Here are 7 crystals of space group P-31m that contain oxygen with their lattice parameter c, elastic constant C12 and Poisson's ratio. The values come from SevenNet-0 calculations run in SevenNet.

| crystal | c (Å) | C12 (GPa) | Poisson's ratio |
|---|---|---|---|
| Cu5Pb2O6 | 6.0813 | 93.0 | 0.447 |
| NiSb2O6 | 4.5263 | 134.2 | 0.300 |
| PbSb2O6 | 5.4825 | 93.4 | 0.300 |
| PbAs2O6 | 5.5801 | 91.4 | 0.298 |
| NiAs2O6 | 4.5420 | 139.1 | 0.296 |
| NiP2O6 | 4.5736 | 124.6 | 0.291 |
| ZrGe2O6 | 4.6204 | 145.0 | 0.286 |

Of all the crystals listed, ZrGe2O6 has the highest elastic constant C12 and PbAs2O6 the lowest elastic constant C12: 145.0 GPa and 91.4 GPa, respectively. Crystals with a larger lattice parameter c mostly have a lower elastic constant C12, though not in every case. ZrGe2O6 doesn't fit that tendency. Its lattice parameter c is larger than that of NiSb2O6 (4.6204 Å against 4.5263 Å), yet its elastic constant C12 is higher (145.0 GPa against 134.2 GPa). For NiP2O6 124.6 GPa, NiAs2O6 139.1 GPa, NiSb2O6 134.2 GPa, where only one element is replaced by the next one down its group, the elastic constant C12 changes direction along the way. Averaged over the 3 crystals that contain lead, the elastic constant C12 is 92.6 GPa, compared with 135.7 GPa for the others.